**Results for crystals that contain rubidium, elastic constant C13, elastic constant C11, elastic constant C12 and density**

For 10 crystals that contain rubidium, I calculated elastic constant C13, elastic constant C11, elastic constant C12 and density with PET-OMat-S in UPET 0.3.1, and the table collects them.

| crystal | C13 (GPa) | C11 (GPa) | C12 (GPa) | density (g/cm³) |
|---|---|---|---|---|
| RbAgC2N2 (R-3) | 11.55 | 11.87 | 4.7 | 2.4 |
| Rb2K2PCl (R-3m) | 5.42 | 18.19 | 6.5 | 2.0 |
| CsRbCa2Cl6 (P4/mmm) | 9.88 | 51.82 | 10.1 | 2.6 |
| RbNiCl3 (P6_3/mmc) | 5.98 | 29.31 | 10.4 | 3.2 |
| Rb2CdSnI6 (P4/m) | 11.08 | 22.87 | 15.0 | 4.3 |
| RbAgCl2 (P-3m1) | 16.78 | 33.34 | 20.4 | 3.8 |
| RbAlCuN2 (P-4m2) | 24.74 | 132.00 | 28.9 | 4.0 |
| RbGaCuN2 (P-4m2) | 30.68 | 86.50 | 36.5 | 4.6 |
| Rb2HfCdS4 (P-6m2) | 7.68 | 41.26 | 42.5 | 3.8 |
| RbTiCuN2 (P-4m2) | 23.82 | 169.00 | 75.6 | 4.4 |

RbGaCuN2 has the highest density here (4.6 g/cm³), and Rb2K2PCl the lowest (2.0 g/cm³). Mostly, the crystals with a higher elastic constant C12 also show a higher density. Against the tendency, Rb2HfCdS4 and Rb2CdSnI6 stand the other way round in density: Rb2HfCdS4 has the higher elastic constant C12 (42.5 GPa vs. 15.0 GPa), but a density of 3.8 g/cm³, which is lower than 4.3 g/cm³. For the 3 entries that contain copper, the mean density comes to 4.3 g/cm³. The remaining crystals average 3.2 g/cm³.